Crystals that contain zirconium: Young's modulus, maximum zone-centre phonon frequency without LO shift and density

We calculated the Young's modulus, maximum zone-centre phonon frequency without LO shift and density of 13 crystals that contain zirconium. The method was PET-MAD-S 1.6. The calculations ran in UPET.

| crystal | structure | Young's modulus (GPa) | max. phonon at Γ, no LO shift (cm⁻¹) | density (g/cm³) |
|---|---|---|---|---|
| Zr4GeBi7 | Pm | 102.9 | 191.1 | 10.19 |
| ZrTaGe2 | Pmmm | 152.7 | 295.2 | 9.70 |
| Zr4GeP7 | Pm | 188.3 | 385.4 | 5.29 |
| ZrTiSi2 | Pmn2_1 | 222.0 | 418.5 | 4.98 |
| ZrWGe4 | P2 | 222.7 | 262.2 | 9.54 |
| ZrHfAl4 | F-43m | 229.3 | 484.5 | 6.09 |
| ZrRu3N4 | C2/m | 247.5 | 633.8 | 9.18 |
| ZrHfNbN3 | P3m1 | 293.9 | 522.3 | 9.69 |
| Zr2HfCN2 | Imm2 | 369.8 | 575.7 | 9.03 |
| Zr3NbMo2N6 | Cm | 377.5 | 597.3 | 7.75 |
| ZrHfMo2C4 | C2/m | 380.4 | 669.3 | 9.25 |
| ZrMoN2 | Pnnm | 390.6 | 582.1 | 7.96 |
| ZrHf2WC4 | C2/m | 391.0 | 670.0 | 11.81 |

No crystal in the table has a Young's modulus above that of ZrHf2WC4, which is 391.0 GPa. No crystal has one below that of Zr4GeBi7, which is 102.9 GPa. As a rule, a higher Young's modulus goes with a higher maximum zone-centre phonon frequency without LO shift in this table. Not every pair follows the trend. For ZrWGe4, the Young's modulus is 222.7 GPa and the maximum zone-centre phonon frequency without LO shift is 262.2 cm⁻¹. For Zr4GeP7, they are 188.3 GPa and 385.4 cm⁻¹. So ZrWGe4 has the higher Young's modulus but the lower maximum zone-centre phonon frequency without LO shift. Averaged over the 4 crystals that contain germanium, the Young's modulus is 166.7 GPa. Averaged over the others, it is 322.4 GPa.